# Calculated mean nearest-neighbour distance, band gap and ionisation energy of films with (100) faces

The table below lists mean nearest-neighbour distance, band gap and ionisation energy for 15 films with (100) faces, all calculated with PBE in the unnamed plane-wave code.

| crystal | crystal structure | film | mean nearest-neighbour distance (Å) | band gap (eV) | ionisation energy (eV) |
|---|---|---|---|---|---|
| CsAuBr3(100) | I4/mmm | 11.9 Å | 2.75 | 0.9 | 6.2 |
| GaIn4As5(100) | Imm2 | 8.6 Å | 2.59 | 0.8 | 4.9 |
| Ga2InAs3(100) | Imm2 | 4.1 Å | 2.47 | 1.5 | 5.2 |
| ZnCd2Se2S(100) | I-4m2 | 4.2 Å | 2.45 | 2.0 | 5.7 |
| Ga3As2P(100) | Imm2 | 8.0 Å | 2.40 | 1.1 | 5.1 |
| Nb2S5(100) | C2 | 15.6 Å | 2.29 | 0.7 | 6.3 |
| GaIn2As2N(100) | Imm2 | 3.9 Å | 2.15 | 1.5 | 5.3 |
| In2O3(100) | C2/m | 6.4 Å | 2.09 | 1.1 | 6.5 |
| SnO2(100) | rutile | 9.7 Å | 2.06 | 1.4 | 8.0 |
| HfTiO4(100) | C2/m | 10.3 Å | 1.95 | 2.4 | 6.0 |
| ZnSiO3(100) | C2/m | 14.9 Å | 1.80 | 1.4 | 6.4 |
| SiGeO4(100) | Cmmm | 12.3 Å | 1.78 | 2.6 | 8.0 |
| TiWO5(100) | Pmn2_1 | 7.6 Å | 1.78 | 2.2 | 6.9 |
| SnSiO4(100) | I-4 | 13.1 Å | 1.70 | 2.5 | 8.0 |
| BAsO4(100) | I-4 | 6.9 Å | 1.50 | 3.3 | 7.0 |

The band gap ranges from 0.7 eV for Nb2S5(100) to 3.3 eV for BAsO4(100). In most cases, a crystal whose band gap is larger has a smaller mean nearest-neighbour distance. Compared with In2O3(100), Ga2InAs3(100) has a larger band gap, 1.5 eV against 1.1 eV. Even so, its mean nearest-neighbour distance of 2.47 Å is larger than that of In2O3(100), 2.09 Å. Among the 8 crystals that contain oxygen, the band gap averages 2.1 eV. The remaining crystals average 1.2 eV.